## Transverse speed of sound, mean nearest-neighbour distance, elastic constant C12 and elastic constant C13 of crystals of four elements

The table below lists the transverse speed of sound, mean nearest-neighbour distance, elastic constant C12 and elastic constant C13 of 16 crystals of four elements, all calculated with MACE-MPA-0 in MACE.

| crystal | transverse speed of sound (km/s) | mean nearest-neighbour distance (Å) | C12 (GPa) | C13 (GPa) |
|---|---|---|---|---|
| Mn2In8NiCu (P422) | 1.79 | 2.782 | 47 | 41 |
| Fe2CoNi4Pd (P4/mmm) | 3.17 | 2.511 | 92 | 156 |
| Ti3Ir3Si2Ge (P-62m) | 2.66 | 2.508 | 132 | 164 |
| ZrNiRuSi2 (I-4m2) | 3.47 | 2.454 | 129 | 164 |
| Zn4HgSe2S3 (R3m) | 2.13 | 2.415 | 37 | 37 |
| Na3LiNb4N8 (R-3m) | 3.92 | 2.218 | 92 | 40 |
| SrCaSn2O6 (P4/mmm) | 3.84 | 2.208 | 80 | 77 |
| ZrHfSnO6 (P3m1) | 3.43 | 2.206 | 156 | 208 |
| Ba2TaOsO6 (P4/mmm) | 2.75 | 2.185 | 131 | 123 |
| AlInSbN (P3m1) | 2.01 | 2.174 | 45 | 48 |
| Ta2V2WC5 (R-3m) | 3.83 | 2.151 | 207 | 266 |
| CdSiTeC (P3m1) | 1.54 | 2.122 | 47 | 33 |
| Al5GaAs3N3 (P3m1) | 2.99 | 2.081 | 78 | 84 |
| ScAl2BiO6 (P-3m1) | 3.51 | 1.949 | 124 | 134 |
| Mg6TeSeO12 (R-3) | 4.16 | 1.929 | 90 | 80 |
| HfSi2SnO8 (I-4) | 3.53 | 1.744 | 184 | 140 |

The highest elastic constant C12 in the table belongs to Ta2V2WC5 (207 GPa), the lowest to Zn4HgSe2S3 (37 GPa). The elastic constant C12 tends to follow the elastic constant C13. Crystals whose elastic constant C13 is higher mostly show a higher elastic constant C12, though not in every case. Al5GaAs3N3 is an exception: its elastic constant C13 is higher than that of Na3LiNb4N8 (84 GPa against 40 GPa), yet its elastic constant C12 is lower, 78 GPa against 92 GPa.